For 11 crystals of two elements, the table gives the minimum direct gap and transverse speed of sound as calculated with PBEsol in VASP 6.6.1.

```
crystal,structure,minimum direct gap (eV),transverse speed of sound (km/s)
SiC,Imm2,1.03,6.646
Al2O3,R3m,4.07,5.511
GaN,R-3m,1.15,4.002
Mg3P2,P-3m1,1.76,3.596
La2O3,P-4m2,2.21,2.554
KBr,CsCl type,4.24,1.728
KI,CsCl type,3.68,1.412
YP,zinc blende,1.51,1.395
AgI,rock salt,2.48,1.387
Cs2Pt,P6_3/mmc,1.83,0.988
YSb,zinc blende,1.35,0.716
```

Across the table, the transverse speed of sound gives no clear indication of the minimum direct gap.